## Calculated effective hole mass, effective electron mass and formation energy of crystals that contain sulfur

This table holds calculated values of the effective hole mass, effective electron mass and formation energy for 10 crystals that contain sulfur, obtained with PBEsol in VASP 6.6.1.

```
crystal	hole mass (mₑ)	electron mass (mₑ)	formation energy (eV/atom)
AuCSN (R3m)	0.5	0.489	0.451
ZnCd3Te3S (R3m)	0.2	0.066	-0.419
Cd4TeSeS2 (Cm)	0.2	0.070	-0.516
Zn2Cd2SeS3 (R3m)	0.3	0.104	-0.648
Zn2GaAgS4 (I-42m)	0.4	0.154	-0.663
Al2Se2S (Imm2)	1.2	0.366	-0.879
Mg5TeSeS3 (R3m)	0.4	0.220	-1.218
BaCdSO (Cmcm)	0.6	0.230	-1.654
Ba2SrSc2S6 (I4mm)	0.6	0.917	-2.023
Ba2SO (R-3m)	0.7	0.460	-2.317
```

The table shows a general tendency for the effective hole mass to decrease as the formation energy increases, although not in every case. Compared with Zn2Cd2SeS3, AuCSN has a higher formation energy, 0.451 eV/atom against -0.648 eV/atom, but an effective hole mass that is larger, 0.5 mₑ against 0.3 mₑ. The mean formation energy is -1.998 eV/atom among the 3 crystals that contain barium and -0.556 eV/atom among the others. The formation energy ranges from -2.317 eV/atom for Ba2SO to 0.451 eV/atom for AuCSN.